The table lists the volume per atom, density and lattice parameter b of 12 crystals of space group Cmcm that contain sulfur, calculated with rev-vdW-DF2 in VASP. The column of mean atomic mass is derived from the formula alone.

| crystal | volume per atom (Å³) | density (g/cm³) | b (Å) | mean atomic mass (u) |
|---|---|---|---|---|
| HgS | 22.4 | 8.64 | 12.52 | 116.3 |
| AgBiSCl2 | 23.9 | 5.83 | 13.69 | 84.0 |
| Sn3SO6 | 17.0 | 4.73 | 11.80 | 48.4 |
| CdS | 21.9 | 5.48 | 12.26 | 72.2 |
| GeS | 20.2 | 4.31 | 10.80 | 52.3 |
| Ge2SbS2I3 | 28.0 | 5.28 | 13.75 | 89.0 |
| SnS | 24.1 | 5.19 | 11.51 | 75.4 |
| Ge3SO6 | 14.8 | 3.87 | 11.06 | 34.6 |
| Pb3SO6 | 18.1 | 6.88 | 11.80 | 75.0 |
| PbS | 26.0 | 7.64 | 11.72 | 119.6 |
| Sn2SbS2I3 | 30.1 | 5.55 | 14.06 | 100.5 |
| CuBiSCl2 | 21.7 | 5.76 | 12.66 | 75.1 |

Crystals with a higher mean atomic mass tend to have a larger volume per atom as well. The trend does not hold for HgS and Ge2SbS2I3. Although the mean atomic mass of HgS is higher (116.3 u versus 89.0 u), its volume per atom, 22.4 Å³, is smaller than that of Ge2SbS2I3, 28.0 Å³. The volume per atom grows steadily as one element descends its group: Ge3SO6 14.8 Å³, Sn3SO6 17.0 Å³, Pb3SO6 18.1 Å³.